Listed below are 9 crystals that contain indium with their effective hole mass, volume per atom and effective electron mass. All values were computed with PBEsol using VASP.

| crystal | structure | hole mass (mₑ) | volume per atom (Å³) | electron mass (mₑ) |
|---|---|---|---|---|
| Al3InCu2Au2Te8 | C2 | 0.13 | 28.9 | 0.051 |
| Ga2In2AsP3 | Pmm2 | 0.12 | 23.3 | 0.054 |
| NaIn2AgSe4 | Pc | 0.18 | 28.7 | 0.071 |
| AlIn2N3 | Cmc2_1 | 0.29 | 13.6 | 0.108 |
| AlIn2BN4 | I-4 | 1.07 | 11.1 | 0.208 |
| Lu2GaInO6 | P-3m1 | 0.51 | 13.4 | 0.224 |
| ScInAg2S4 | P222_1 | 1.79 | 23.5 | 0.290 |
| Ca2YInSe5 | Cmc2_1 | 0.71 | 25.1 | 0.389 |
| La2ScInO6 | P2_1/c | 1.16 | 13.5 | 0.593 |

The effective electron mass ranges from 0.051 mₑ for Al3InCu2Au2Te8 to 0.593 mₑ for La2ScInO6. A larger effective hole mass mostly goes with a larger effective electron mass in these crystals. A deviation: Al3InCu2Au2Te8 has effective hole mass 0.13 mₑ and effective electron mass 0.051 mₑ, while Ga2In2AsP3 has effective hole mass 0.12 mₑ and effective electron mass 0.054 mₑ. Although the effective hole mass of Al3InCu2Au2Te8 is larger, its effective electron mass is smaller.